**Table of band gaps for crystals of space group I-4**

PBE calculations in GPAW 26.7.0 with local orbitals gave the band gaps listed here for 12 crystals of space group I-4. All crystal structures had been relaxed with another method, PBEsol, before these runs. The mean atomic mass is not a calculated result but follows from the formula.

| crystal | band gap (eV) | mean atomic mass (u) |
|---|---|---|
| BeTe4S | 0.00 | 91.9 |
| MgAu2SnS4 | 0.00 | 83.1 |
| MgCu2SnS4 | 0.33 | 49.8 |
| MgAg2SnS4 | 0.75 | 60.9 |
| ZnGa2Se4 | 1.59 | 74.4 |
| HfGe2SnO8 | 2.38 | 47.5 |
| HfTiGe2O8 | 2.61 | 41.6 |
| MgZrHfPbO6 | 3.10 | 59.7 |
| SrZrHfPbO6 | 3.41 | 66.1 |
| ZrHfGe2O8 | 3.97 | 45.2 |
| ZrHfSi2O8 | 4.21 | 37.8 |
| BeSO4 | 7.11 | 17.5 |

With one element replaced by the next in its group, the band gap follows no single direction: MgCu2SnS4 0.33 eV, MgAg2SnS4 0.75 eV, MgAu2SnS4 0.00 eV. A higher mean atomic mass tends to go with a smaller band gap.

Not all crystals follow this. SrZrHfPbO6 has a higher mean atomic mass than MgCu2SnS4 (66.1 u against 49.8 u) but a larger band gap (3.41 eV against 0.33 eV). Of the crystals, 7 contain oxygen. Their mean band gap is 3.83 eV, against 0.53 eV for the others.